Table 1 gives calculated values of transverse speed of sound and formation energy for 13 crystals that contain lanthanum. The calculations used SevenNet-0+D3(BJ) and were run in SevenNet 0.13.0. Unlike the other columns, the mean atomic mass comes from the formula alone.

| crystal | structure | mean atomic mass (u) | transverse speed of sound (km/s) | formation energy (eV/atom) |
|---|---|---|---|---|
| LaGd3Pt4Bi4 | P-43m | 185.6 | 1.5 | −1.02 |
| La2LuTaO7 | Cmmm | 67.8 | 3.0 | −3.40 |
| LaNdO3 | P3m1 | 66.2 | 2.2 | −3.51 |
| KLaHf2O6 | Pmm2 | 63.1 | 3.3 | −3.42 |
| Ba2LaNbO6 | C2/m | 60.2 | 2.5 | −3.09 |
| La2YTaO7 | Cmmm | 60.0 | 3.1 | −3.42 |
| La2YCu3O6 | C2/m | 54.4 | 2.0 | −2.35 |
| LaScSb2O6 | R3m | 52.3 | 1.6 | −2.42 |
| LaYZr2O7 | Imma | 47.5 | 3.7 | −3.53 |
| LaY2ScO6 | R3 | 45.8 | 3.2 | −3.58 |
| LaY3Zr4O14 | R-3m | 45.2 | 3.8 | −3.52 |
| LaYAlGaO6 | R3 | 42.1 | 3.3 | −3.11 |
| KLaTi2O6 | Amm2 | 37.0 | 3.7 | −3.18 |

Across the table, the transverse speed of sound is highest for LaY3Zr4O14 and lowest for LaGd3Pt4Bi4. The two values are 3.8 km/s and 1.5 km/s. Crystals with a higher transverse speed of sound tend to have a lower mean atomic mass.

One exception concerns La2LuTaO7 and LaScSb2O6. Of the two, La2LuTaO7 has the higher transverse speed of sound, at 3.0 km/s compared with 1.6 km/s. Its mean atomic mass of 67.8 u is nevertheless higher than the 52.3 u found for LaScSb2O6. KLaHf2O6 likewise breaks the pattern relative to La2YCu3O6. It has the higher transverse speed of sound of the two, 3.3 km/s compared with 2.0 km/s. Its mean atomic mass is nonetheless higher, 63.1 u compared with 54.4 u.

Such results say nothing about whether each crystal can actually be made. Some of the crystals have so far been described only on paper.